Table: density, lattice parameter b, volume per atom and lattice parameter c for crystals of space group P1 that contain germanium

Below are 6 crystals of space group P1 that contain germanium with their density, lattice parameter b, volume per atom and lattice parameter c, each calculated in SIESTA using AM05.

```
crystal	density (g/cm³)	b (Å)	volume per atom (Å³)	c (Å)
Si5GeSn2	3.900	8.153	24.0	8.1557
Si10Ge5Sn	3.601	7.921	22.0	7.9225
Ag4SiGeS6	4.704	6.639	21.3	6.9192
Li4SiGeS6	2.212	6.568	20.1	6.7965
SiGe	4.320	5.896	19.4	5.8952
Cu4SiGeS6	4.265	6.378	17.8	6.3896
```

At the top in lattice parameter c stands Si5GeSn2 with 8.1557 Å, at the bottom SiGe with 5.8952 Å. Every crystal holds the same rank in lattice parameter b as in lattice parameter c.